For 17 crystals of space group Fmm2, the table gives the volume per atom and formation energy as calculated with PET-OMAD-S in UPET. Mean atomic masses are obtained from the formulas alone and are not results of the calculations.

```
crystal        mean atomic mass (u)  volume per atom (Å³)  formation energy (eV/atom)
Cs2SnI3Br3                      112                39.297                     -1.2305
Na3As2PCl2                       40                23.974                     -0.6642
Mg2Cd2Te3Se                      92                32.011                     -0.6638
K2Zr2Au2PN3                      73                23.824                     -0.5529
Mg2Pb2Te3Se                     116                37.483                     -0.4978
Sn2Pb2SeS3                      103                25.548                     -0.4968
Al3GaAs2P2                       45                21.573                     -0.4558
Ga2In2TeSe3                      92                25.713                     -0.4095
W2MoSi4Ge2                       80                13.861                     -0.3427
Al2GaInSb2As2                    79                27.042                     -0.1975
Al2Ga2Sb3As                      79                27.204                     -0.1704
Al4In4Sb7As                      93                30.817                     -0.1094
Ga2In2AsN3                       61                15.801                     -0.1000
In8Sb7As                        115                33.753                     -0.0863
Si3Ge2Sn2Pb                      84                26.166                      0.1606
SiGe2Sn2Pb3                     129                31.775                      0.2192
Si3Ge2C3                         33                13.157                      0.2762
```

Across the table, the volume per atom gives no clear indication of the formation energy. The 4 crystals that contain germanium have a mean formation energy of 0.0783 eV/atom, the others one of -0.4335 eV/atom.